Calculated formation energy, density and lattice parameter a of crystals with the zinc-blende structure

This table collects 13 crystals with the zinc-blende structure together with their formation energy, density and lattice parameter a. The values come from calculations with SevenNet-l3i5, run in SevenNet. The mean atomic mass is worked out from the formula, not from the calculations.

| crystal | formation energy (eV/atom) | density (g/cm³) | mean atomic mass (u) | a (Å) |
|---|---|---|---|---|
| BN | -1.245 | 3.481 | 12 | 3.62 |
| AlN | -1.436 | 3.193 | 20 | 4.40 |
| BP | -0.424 | 2.955 | 21 | 4.55 |
| CuO | -0.416 | 5.654 | 40 | 4.54 |
| GaN | -0.506 | 5.910 | 42 | 4.55 |
| CoSi | 0.328 | 4.349 | 44 | 5.10 |
| SiGe | 0.023 | 3.824 | 50 | 5.59 |
| NbP | -0.139 | 4.791 | 62 | 5.56 |
| InN | 0.064 | 6.609 | 64 | 5.06 |
| CoGe | 0.406 | 6.227 | 66 | 5.20 |
| NiAs | -0.018 | 5.934 | 67 | 5.31 |
| CuSe | -0.142 | 5.732 | 71 | 5.49 |
| PtSi | -0.430 | 9.294 | 112 | 5.42 |

Crystals with a higher mean atomic mass mostly have a larger lattice parameter a as well. The trend is not followed by NiAs and SiGe. The mean atomic mass of NiAs is higher (67 u, against 50 u for SiGe), while the lattice parameter a of NiAs, at 5.31 Å, is smaller than the 5.59 Å of SiGe.

We can split the table into two groups: 4 crystals that contain nitrogen, with a mean lattice parameter a of 4.41 Å, and the rest, with a mean of 5.20 Å. For BN 3.62 Å, AlN 4.40 Å, GaN 4.55 Å, InN 5.06 Å, where one element moves down its group and the rest stays the same, the lattice parameter a grows from each crystal to the next. The lattice parameter a runs from 3.62 Å for BN up to 5.59 Å for SiGe.